# Minimum direct gap and effective electron mass of crystals of four elements

For 8 crystals of four elements, the minimum direct gap and effective electron mass were calculated with LDA using GPAW 26.7.0, and the results are given below. Before these calculations, the structures had been relaxed with HSE06. Unlike the other columns, the mean atomic mass was obtained from the formula alone.

```
crystal     structure  minimum direct gap (eV)  mean atomic mass (u)  electron mass (mₑ)
Li8TiSnO8        Amm2                    3.469                 19.45               0.746
Li8SiSnO8        Amm2                    3.387                 18.35               0.667
Li8ZrSnO8        Amm2                    3.284                 21.86               0.684
Li2InBS4          I-4                    2.900                 33.47               0.385
Li8SnPbO8        Amm2                    1.966                 28.30               0.542
Mg5HgSe2S4       P3m1                    1.163                 50.69               0.198
SrAgBiSe3      P2_1/m                    0.694                106.90               0.228
BaSrPb2O6        Imm2                    0.382                 73.53               0.471
```

Of all entries, the effective electron mass of Li8TiSnO8 was largest (0.746 mₑ), and that of Mg5HgSe2S4 was smallest (0.198 mₑ). A larger effective electron mass generally went together with a lower mean atomic mass. One exception was Li8TiSnO8: its effective electron mass was larger than that of Li8SiSnO8 (0.746 mₑ against 0.667 mₑ), yet its mean atomic mass was higher (19.45 u against 18.35 u).